# Calculated density of states near the Fermi level and defect formation energy of point defects in crystals that contain lead

This table gives 10 point defects in crystals that contain lead and their density of states near the Fermi level and defect formation energy. All values come from PBE calculations run in VASP.

```
crystal    crystal structure                                             defect  DOS within 0.4 eV of the Fermi level (states/eV per atom)  defect formation energy (eV)
Ti6GaPb                P-6m2  Pb-on-Ti antisite (site 2 of 2), cell of 24 atoms                                                       1.19                         1.321
Ta6InPb                 Pm-3                       Pb vacancy, cell of 31 atoms                                                       1.16                         2.503
Ti2CdPb               I4/mmm                       Pb vacancy, cell of 31 atoms                                                       1.05                         1.566
KPb2             cubic Laves                        K vacancy, cell of 23 atoms                                                       0.46                         1.466
Pd3Pb2As                R-3m                Pb-on-Pd antisite, cell of 24 atoms                                                       0.41                         1.378
SiGePbC                  R3m                       Si vacancy, cell of 27 atoms                                                       0.29                         0.853
Si4GePb                 P3m1         Si vacancy (site 1 of 4), cell of 23 atoms                                                       0.28                         2.021
Ge7Pb                   P3m1                  Ge interstitial, cell of 33 atoms                                                       0.20                         0.915
GePb             zinc blende                Pb-on-Ge antisite, cell of 32 atoms                                                       0.19                         0.707
TiTaPb2O6             P4/mmm                       Pb vacancy, cell of 29 atoms                                                       0.15                        −1.524
```

Of the crystals in the table, the Pb vacancy in Ta6InPb has the highest defect formation energy, at 2.503 eV. The Pb vacancy in TiTaPb2O6 has the lowest, at −1.524 eV. The defect formation energy and the density of states near the Fermi level tend to rise together. A higher defect formation energy usually goes with a higher density of states near the Fermi level. The Si vacancy in Si4GePb goes against this tendency when set beside the Pb-on-Ti antisite in Ti6GaPb. Its defect formation energy is higher (2.021 eV against 1.321 eV). Its density of states near the Fermi level is lower (0.28 states/eV per atom against 1.19 states/eV per atom).